# Calculated density and volume per atom of crystals that contain hafnium

For 19 crystals that contain hafnium we calculated the density and volume per atom with LAK, using VASP, and collected the results in the table below. No calculation went into the mean atomic mass. It is derived from the formula of each crystal.

```
crystal        structure  density (g/cm³)  volume per atom (Å³)  mean atomic mass (u)
HfSi3O8             C2/m            6.049                   8.9                  32.6
HfNbB4            P6/mmm            8.918                   9.8                  52.4
ZrHf2MoO8          P-42m            8.376                  11.1                  56.0
HfMoN2             P-6m2           11.211                  11.2                  75.6
Hf2Ti2WC5            R3m           10.271                  11.3                  69.7
ZrHf3O8            I-42m            9.196                  11.4                  62.9
ZrHfO4            I4_1/a            8.056                  11.5                  55.6
HfTaN2             P-6m2           13.934                  11.5                  96.9
HfSnO4          I4_1/amd            7.635                  13.1                  60.2
HfBe2             P6/mmm            8.186                  13.3                  65.5
Sc2Hf2InN5          R-3m            7.861                  13.3                  63.2
KLaHf2O6           I-42m            7.610                  13.8                  63.1
SrHfO3              R-3c            7.527                  13.9                  62.8
ZrHfPb2O6         P4/mmm            8.934                  14.5                  78.0
BaHf2PbO6         P4/mmm            9.125                  14.5                  79.8
Hf5Si3          P6_3/mcm           10.831                  18.7                 122.1
HfPdSn      half-Heusler           10.178                  22.0                 134.5
HfTiS4             I-4m2            4.289                  22.9                  59.1
LuHf             WC type           11.162                  26.3                 176.7
```

Across the table, a higher mean atomic mass tends to go with a higher density. Compare KLaHf2O6 with HfNbB4. Although KLaHf2O6 has the higher mean atomic mass (63.1 u, against 52.4 u), its density of 7.610 g/cm³ is lower than the 8.918 g/cm³ of HfNbB4. The lower density of KLaHf2O6 comes from the space its atoms occupy. Its volume per atom is 13.8 Å³, while for HfNbB4 it is 9.8 Å³, and this outweighs the heavier atoms of KLaHf2O6. A further exception is SrHfO3. Its mean atomic mass is higher than that of ZrHfO4 (62.8 u against 55.6 u), but its density is lower (7.527 g/cm³ against 8.056 g/cm³). The atoms of SrHfO3 are heavier than those of ZrHfO4, but each takes up 13.9 Å³, against 11.5 Å³ in ZrHfO4. That is why SrHfO3 has the lower density.